Calculated density, density of states near the Fermi level and volume per atom for crystals of space group R-3m

Below, the density, density of states near the Fermi level and volume per atom of 10 crystals of space group R-3m are shown. These values were obtained from PBE calculations in the unnamed code. The volumes from PBE are usually slightly too large compared with measured values. This makes the densities slightly too low.

| crystal | density (g/cm³) | DOS within 0.2 eV of the Fermi level (states/eV per atom) | volume per atom (Å³) |
|---|---|---|---|
| GdYAs2 | 6.54 | 0.104 | 25.14 |
| Ni3Sn2S2 | 6.72 | 0.521 | 16.85 |
| Li2Ga4PtRh | 8.49 | 0.330 | 14.44 |
| CoRh | 10.46 | 1.465 | 12.84 |
| Ni2Cu5 | 8.92 | 0.581 | 11.58 |
| Co2Cu3 | 8.88 | 0.861 | 11.54 |
| Ni2Cu3 | 8.95 | 0.718 | 11.43 |
| HfNbO4 | 8.63 | 1.006 | 10.75 |
| TiTaC2 | 9.79 | 0.304 | 10.72 |
| Al2RuB6 | 4.71 | 0.446 | 8.61 |

Of all entries, the volume per atom of GdYAs2 is largest (25.14 Å³). That of Al2RuB6 is smallest (8.61 Å³). Between density and volume per atom, no clear connection appears in this table. Density is the mean atomic mass divided by the volume per atom. With the mass in u and the volume in Å³, the quotient is multiplied by 1.6605 to give g/cm³.